# The elastic constant C44, elastic constant C11, elastic constant C12 and minimum direct gap of crystals of two elements from calculation

The table lists the calculated elastic constant C44, elastic constant C11, elastic constant C12 and minimum direct gap of 10 crystals of two elements, obtained with BLYP in SIESTA.

```
crystal  structure  C44 (GPa)  C11 (GPa)  C12 (GPa)  minimum direct gap (eV)
CaF2      fluorite      27.32        146       36.9                     7.25
WO3         P6/mmm      56.22        363       81.8                     1.23
YF3      ReO3 type      10.69        210       12.4                     7.71
ScF3     ReO3 type      12.37        250       14.0                     6.54
AlN       wurtzite     116.18        366      109.3                     4.21
WO3         P4/nmm      52.25        318      178.2                     0.45
Si3N4       P6_3/m     104.16        391      166.7                     4.37
InF3     ReO3 type      11.94        219       18.9                     3.53
MgF2      fluorite      23.62        273       35.4                     6.67
SrF2      fluorite      29.11        118       42.2                     6.75
```

Among these crystals, AlN has the highest elastic constant C44, at 116.18 GPa, and YF3 the lowest elastic constant C44, at 10.69 GPa. As a tendency, a higher elastic constant C44 is found together with a higher elastic constant C12. Against this tendency, WO3 (P4/nmm) has a higher elastic constant C12 than AlN (178.2 GPa and 109.3 GPa) and still a lower elastic constant C44 (52.25 GPa and 116.18 GPa). For the 6 crystals that contain fluorine, the mean elastic constant C44 is 19.18 GPa, compared with 82.20 GPa for the rest.